### Calculated minimum optical phonon frequency and Poisson's ratio for crystals of space group P4/mmm

We ran SevenNet-l3i5 calculations in SevenNet 0.13.0 on 9 crystals of space group P4/mmm, and what you see in the table are the resulting minimum optical phonon frequency and Poisson's ratio.

```
crystal     min. optical phonon at Γ (cm⁻¹)  Poisson's ratio
BaTaPO2                                -245           0.2695
Mn2ZnCdO4                                69           0.3653
Ca2ZnCdS4                              -138           0.2787
HfNbCN                                  137           0.2949
VAl2Ge                                  113           0.4099
Sr2CaSn3O9                             -128           0.2582
AlCu2Rh                                 142           0.3666
Sr2LiAuO4                                81           0.2649
La2MgSiO6                              -282           0.2633
```

The minimum optical phonon frequency spans from -282 cm⁻¹ for La2MgSiO6 up to 142 cm⁻¹ for AlCu2Rh. If you sort by minimum optical phonon frequency, you'll see that the Poisson's ratio mostly goes up along with it, so a higher minimum optical phonon frequency tends to come with a higher Poisson's ratio.

Against the trend, Sr2CaSn3O9 has a higher minimum optical phonon frequency than BaTaPO2, -128 cm⁻¹ against -245 cm⁻¹, and a Poisson's ratio that is lower, 0.2582 against 0.2695. For the minimum optical phonon frequency, the 5 crystals that contain oxygen give a mean of -101 cm⁻¹, and all the others a mean of 64 cm⁻¹. A quick word on the signs in this table. Negative phonon frequencies here represent imaginary frequencies, which tell us that the structure is not stable in the form we gave it.